The table lists ionisation energy and electron affinity for 8 films that contain silicon, calculated with vdW-DF-C09 in SIESTA 5.4.2. Structural relaxation was done beforehand, with PBEsol.

```
crystal          crystal structure                     film  ionisation energy (eV)  electron affinity (eV)
SiGeO4(001)                   P2_1                   14.1 Å                   7.974                   5.051
Si5C3(010)                      Cm                    6.4 Å                   4.743                   4.721
Si3N4(0001)                 P6_3/m                    4.4 Å                   5.881                   4.689
ZnSiBiAs(11-20)                R3m                    8.3 Å                   4.627                   4.361
V2Pt2SiPb(110)                   –   8 Å, Pb at the surface                   4.302                   4.270
Mg2Si2SO5(100)                   –   12 Å, S at the surface                   5.906                   3.382
Mg2Si2SeO5(100)                  –  12 Å, Se at the surface                   4.160                   3.325
MgSiO3(100)                      –   12 Å, O at the surface                   7.821                   3.293
```

For the electron affinity, the two ends of the table are MgSiO3(100) at 3.293 eV and SiGeO4(001) at 5.051 eV. The ionisation energies do not follow the electron affinities in any recognisable pattern. The electron affinity hardly differs between Mg2Si2SO5(100) and Mg2Si2SeO5(100), at 3.382 eV and 3.325 eV, while the ionisation energy is 5.906 eV for Mg2Si2SO5(100) and 4.160 eV for Mg2Si2SeO5(100).